Results for crystals that contain titanium: density and minimum direct gap

Calculated density and minimum direct gap for 8 crystals that contain titanium are given in the table. The calculations used r2SCAN+rVV10 as implemented in the unnamed code. Note that the mean atomic mass column comes from the chemical formula, not from the calculations.

| crystal | structure | density (g/cm³) | minimum direct gap (eV) | mean atomic mass (u) |
|---|---|---|---|---|
| HfTiO4 | C2/m | 6.3 | 3.420 | 48.4 |
| Lu2Ti2O7 | Fd-3m | 7.5 | 3.115 | 50.7 |
| ZrTiPb2O6 | Fm-3m | 8.2 | 2.886 | 64.9 |
| TiO2 | P2_1/c | 4.6 | 2.713 | 26.6 |
| TiO2 | rutile | 4.3 | 2.219 | 26.6 |
| Ti3Pb2O8 | C2/m | 6.4 | 2.051 | 52.8 |
| TiSi5C6 | P3m1 | 3.4 | 1.730 | 21.7 |
| ZrTiS4 | P4/nbm | 3.8 | 0.541 | 44.6 |

On the whole, the density follows the minimum direct gap: where the minimum direct gap is larger, the density is usually higher too. Compare HfTiO4 with ZrTiPb2O6. The minimum direct gap is 3.420 eV for HfTiO4 and 2.886 eV for ZrTiPb2O6, so it is larger for HfTiO4, yet the density of HfTiO4, 6.3 g/cm³, is lower than the 8.2 g/cm³ of ZrTiPb2O6. At the upper end of the minimum direct gap values is HfTiO4 with 3.420 eV. At the lower end is ZrTiS4 with 0.541 eV.